For 12 crystals that contain oxygen, the density and mean nearest-neighbour distance below were calculated with PET-OMAD-S in UPET. Only the mean atomic mass is taken from the formula. The calculations do not supply it.

| crystal | mean atomic mass (u) | density (g/cm³) | mean nearest-neighbour distance (Å) |
|---|---|---|---|
| SiGeO4 (C2) | 27.45 | 2.91 | 1.65 |
| MgSiO3 (C2/c) | 20.08 | 3.07 | 1.70 |
| WSiO5 (Pm) | 41.70 | 5.14 | 1.74 |
| Si3SnO8 (C2/m) | 27.58 | 5.18 | 1.81 |
| TaNbO5 (Pmc2_1) | 50.55 | 4.80 | 1.85 |
| AlGa2InO6 (R3) | 37.72 | 6.22 | 1.93 |
| Au2MoO4 (spinel) | 79.13 | 9.07 | 1.98 |
| Ba2TaBiO6 (R-3) | 76.06 | 8.11 | 2.17 |
| Ba2RuO4 (I4/mmm) | 62.82 | 7.05 | 2.20 |
| ZrSnPb2O6 (P4/mmm) | 72.03 | 8.63 | 2.21 |
| HgO (R3m) | 108.29 | 10.74 | 2.21 |
| LuY2ClO4 (P4/mmm) | 56.53 | 5.77 | 2.32 |

Crystals with a higher mean atomic mass mostly have a larger mean nearest-neighbour distance. Au2MoO4 breaks this tendency: its mean atomic mass is higher than that of LuY2ClO4 (79.13 u against 56.53 u), yet its mean nearest-neighbour distance is smaller (1.98 Å against 2.32 Å). Of these, LuY2ClO4 has the largest mean nearest-neighbour distance (2.32 Å) and SiGeO4 the smallest mean nearest-neighbour distance (1.65 Å).